Table of elastic constant C44, formation energy and elastic constant C12 for crystals of space group R3m that contain arsenic

Calculated values (MACE-MPA-0, MACE) of the elastic constant C44, formation energy and elastic constant C12 for 16 crystals of space group R3m that contain arsenic follow.

| crystal | C44 (GPa) | formation energy (eV/atom) | C12 (GPa) |
|---|---|---|---|
| Ga5AsP4 | 37 | -0.41 | 51.5 |
| ZnAlAsSe | 29 | -0.60 | 49.5 |
| Al4Ga4As3PN4 | 32 | -0.36 | 68.0 |
| B5As2P3 | 83 | -0.23 | 106.4 |
| Al4GaAs4P | 32 | -0.47 | 60.2 |
| Al2In3BiAs4 | 14 | -0.19 | 35.8 |
| Na4ZnAsP | 8 | -0.40 | 18.3 |
| AlGaIn2SbAs3 | 20 | -0.24 | 35.5 |
| AlGa4As5 | 29 | -0.38 | 46.8 |
| Ga5As2P3 | 36 | -0.39 | 49.5 |
| Al6GaBiAs6 | 25 | -0.37 | 51.7 |
| K4ZnAsP | 5 | -0.43 | 7.5 |
| MgSnAsP | 8 | -0.31 | 47.0 |
| Ga7BiAs3N3 | 12 | -0.08 | 28.8 |
| Rb4ZnAsP | 3 | -0.39 | 9.9 |
| Al3Ga4InAs8 | 25 | -0.38 | 47.4 |

Here formation energy and elastic constant C44 vary without a clear connection.